The table lists the volume per atom and density of 13 crystals that contain chromium, calculated with rSCAN in VASP. Mean atomic masses are taken from the formulas, not from the calculations.

```
crystal            mean atomic mass (u)  volume per atom (Å³)  density (g/cm³)
CrW7N8 (P3m1)                      90.7                 9.864            15.27
CrFeAuPt (Pmm2)                   125.0                14.909            13.92
CrFePdPt (Pmm2)                   102.3                14.196            11.97
CrFeNiPt (Pmm2)                    90.4                12.837            11.69
TaCr2WP4 (Amm2)                    74.1                13.643             9.02
CrMo7N8 (P3m1)                     52.2                 9.811             8.84
NbCr2MoN4 (P3m1)                   43.6                 9.223             7.85
Nb4Cr4CN3 (Amm2)                   52.8                11.319             7.75
Cr2GeC (P6_3/mmc)                  47.2                10.984             7.13
CrN (NiAs type)                    33.0                 8.017             6.84
CrAgO2 (R-3m)                      48.0                11.966             6.66
CrSi2 (P6_222)                     36.1                11.616             5.15
CrB3 (R-3m)                        21.1                 7.872             4.45
```

Volume per atom and mean atomic mass tend to rise together, with a larger volume per atom mostly paired with a higher mean atomic mass. One exception is CrAgO2. Its volume per atom is larger than that of CrW7N8, 11.966 Å³ against 9.864 Å³, but its mean atomic mass is lower, 48.0 u against 90.7 u. The mean volume per atom is 13.981 Å³ among the 3 crystals that contain platinum and 10.431 Å³ among the rest.